Elastic constant C12, Young's modulus, Fermi velocity and elastic constant C11 for a set of crystals of two elements

Each row of the table is one of 16 crystals of two elements, and the columns give its elastic constant C12, Young's modulus, Fermi velocity and elastic constant C11. The numbers were calculated in VASP with PBEsol.

| crystal | structure | C12 (GPa) | Young's modulus (GPa) | mean Fermi velocity (×10⁵ m/s) | C11 (GPa) |
|---|---|---|---|---|---|
| NiRu3 | P-6m2 | 197 | 411.89 | 4.063 | 561.6 |
| MoP | WC type | 131 | 362.99 | 6.274 | 366.1 |
| MnFe | CsCl type | 218 | 294.39 | 3.124 | 336.8 |
| NbPd3 | I4/mmm | 200 | 253.14 | 4.586 | 310.0 |
| CoCu | P-3m1 | 161 | 209.95 | 4.476 | 323.1 |
| Zr3Ga | Cu3Au type | 85 | 144.72 | 3.726 | 157.1 |
| NiSi2 | fluorite | 138 | 141.00 | 6.713 | 198.2 |
| In2Ir | P4/mmm | 56 | 124.59 | 8.121 | 179.1 |
| Zn3Pt | P-6m2 | 95 | 120.64 | 7.546 | 180.6 |
| Zn3Pd | P-6m2 | 90 | 104.14 | 7.896 | 150.1 |
| Sc3Zn | Cu3Au type | 44 | 94.67 | 1.809 | 104.4 |
| SrSi2 | CdI2 type | 49 | 87.87 | 6.243 | 130.6 |
| ZrV | CsCl type | 86 | 79.33 | 3.517 | 139.3 |
| In2Cu | CdI2 type | 52 | 45.48 | 11.185 | 70.8 |
| AuSn3 | Cu3Au type | 69 | 23.20 | 9.414 | 74.6 |
| NaHg | CsCl type | 23 | 16.00 | 10.718 | 23.7 |

As a rule, the Young's modulus is higher where the elastic constant C11 is higher. This is a tendency, not a strict law. Zn3Pt and Zr3Ga are an example where the tendency fails: the elastic constant C11 of Zn3Pt is higher (180.6 GPa against 157.1 GPa), and still its Young's modulus, 120.64 GPa, is lower than the 144.72 GPa found for Zr3Ga. The Young's modulus ranges from 16.00 GPa for NaHg to 411.89 GPa for NiRu3.